### Computed elastic constant C44, elastic constant C12 and Young's modulus for a set of crystals that contain aluminium

Listed in the table are the elastic constant C44, elastic constant C12 and Young's modulus of 16 crystals that contain aluminium, computed with SevenNet-l3i5 using the SevenNet 0.13.0 code. The mean atomic mass, by contrast, is not a result of the calculations. It can be found from the formula.

```
crystal,structure,C44 (GPa),mean atomic mass (u),C12 (GPa),Young's modulus (GPa)
AlGa2Sb3,P3m1,15.3,88.6,20.0,43.03
AlGa3Sb3P,P3m1,18.7,79.1,29.6,53.25
Al5Ni,P4/mmm,19.7,32.3,97.5,77.52
Al5GaAs5P,P3m1,22.0,50.9,58.7,59.10
AlIn2Cu3O6,P-3m1,25.4,45.3,96.4,113.03
MnAlSn,P4/nmm,27.1,66.9,20.2,101.86
Al4CuAg,P4/mmm,31.4,46.6,59.0,72.53
LaAlSe3,cubic perovskite,31.8,80.6,42.9,98.49
AlGaAu2O4,P-3m1,35.5,69.3,111.0,155.12
La2AlRuO6,P4/mmm,46.0,50.2,146.3,157.79
Al3Ga2In2P7,I-4m2,47.9,47.6,27.5,96.59
AlBP2,R3m,53.4,24.9,69.1,128.19
ZrAl6W,P4/mmm,62.1,54.6,142.6,117.58
Hf4Al2CN,P-3m1,69.5,99.2,104.6,162.49
Mg2Al3InO8,R-3m,70.4,26.6,105.7,210.42
Lu3AlO6,R-3,70.8,64.8,104.8,196.20
```

- Crystals with a higher Young's modulus tend to have a higher elastic constant C12 as well, although the trend is not strict.
- One exception is worth pointing out: MnAlSn has a higher Young's modulus than Al5GaAs5P (101.86 GPa against 59.10 GPa), but its elastic constant C12 is lower, 20.2 GPa compared with 58.7 GPa.
- If we separate out the 5 crystals that contain oxygen, their elastic constant C12 averages 112.8 GPa, against 61.1 GPa for the others.